## Crystals of two elements compared by volume per atom and basal-plane product of resistivity and mean free path

For 9 crystals of two elements, the volume per atom and basal-plane product of resistivity and mean free path given here were calculated with PBEsol, using VASP 6.6.1.

```
crystal,volume per atom (Å³),basal-plane product of resistivity and mean free path (×10⁻¹⁶ Ω m²)
BaIn4 (I4/mmm),29.272,27.8
CaLa (P4/nmm),37.398,12.5
YPt5 (P6/mmm),17.699,12.4
Zr2Cd (I4/mmm),21.362,12.2
Au3Pd (I4/mmm),16.314,9.6
Al4Ni (I4/mmm),14.446,7.1
AlPb (P4/mmm),24.127,6.5
CuPt2 (I4/mmm),13.842,5.0
FeCo (P-3m1),9.977,5.0
```

The volume per atom ranges from 9.977 Å³ for FeCo to 37.398 Å³ for CaLa. The volume per atom and the basal-plane product of resistivity and mean free path tend to increase together: where the volume per atom is larger, the basal-plane product of resistivity and mean free path is mostly larger too. AlPb and YPt5 illustrate that the relation is not strict: AlPb has the larger volume per atom of the two (24.127 Å³ against 17.699 Å³), yet the smaller basal-plane product of resistivity and mean free path (6.5 ×10⁻¹⁶ Ω m² against 12.4 ×10⁻¹⁶ Ω m²).